**Density, formation energy and mean nearest-neighbour distance for a set of crystals that contain iridium**

This section collects density, formation energy and mean nearest-neighbour distance for 8 crystals that contain iridium. The values are results of PET-OMat-S calculations carried out with UPET 0.3.1.

\begin{tabular}{lrrr}
\hline
crystal & density (g/cm³) & formation energy (eV/atom) & mean nearest-neighbour distance (Å) \\
\hline
Nb2PtIrW2Mo2 (P1) & 14.42 & -0.1748 & 2.5945 \\
CoIrGe2 (P2\_1) & 11.63 & -0.1806 & 2.3809 \\
Ir2SiGe (P4/mmm) & 13.94 & -0.2608 & 2.5975 \\
ZnIr2B2 (I4/mmm) & 13.74 & -0.2838 & 2.2384 \\
ThIr5 (P6/mmm) & 18.42 & -0.4312 & 2.7356 \\
IrRuSi2 (P4/mmm) & 11.04 & -0.4425 & 2.5683 \\
CoIrSi4 (R-3m) & 7.06 & -0.4519 & 2.3376 \\
Al6CoIr5 (Cmmm) & 12.21 & -0.8985 & 2.5598 \\
\hline
\end{tabular}

- Of all entries, ZnIr2B2 shows the smallest mean nearest-neighbour distance, 2.2384 Å, and ThIr5 the largest, 2.7356 Å.
- There is a general tendency for the density to be higher in crystals whose mean nearest-neighbour distance is larger.
- Not every pair follows the rule. For IrRuSi2 the mean nearest-neighbour distance is 2.5683 Å and for ZnIr2B2 it is 2.2384 Å, yet the density of IrRuSi2 (11.04 g/cm³) is lower than that of ZnIr2B2 (13.74 g/cm³).